**Density and lattice parameter a of crystals of space group R3 that contain iodine**

The density and lattice parameter a given here for 6 crystals of space group R3 that contain iodine were obtained by calculation, using rev-vdW-DF2 as implemented in VASP 6.6.1. Unlike the other columns, the mean atomic mass was not calculated but taken from the formula of each crystal.

```
crystal    mean atomic mass (u)  density (g/cm³)  a (Å)
CrFeI3Br3                  91.0              5.0  6.677
LiTaAuI6                  127.4              6.3  7.246
SnPbI6                    135.9              5.5  7.583
TiMnI6                    108.0              5.2  6.999
LiAgReI6                  118.0              6.0  7.204
NiSnI6                    117.4              5.5  7.023
```

SnPbI6 has the largest lattice parameter a in this set, 7.583 Å, while CrFeI3Br3 has the smallest, 6.677 Å. Ranking the crystals by mean atomic mass gives exactly the ranking by lattice parameter a, with no exceptions.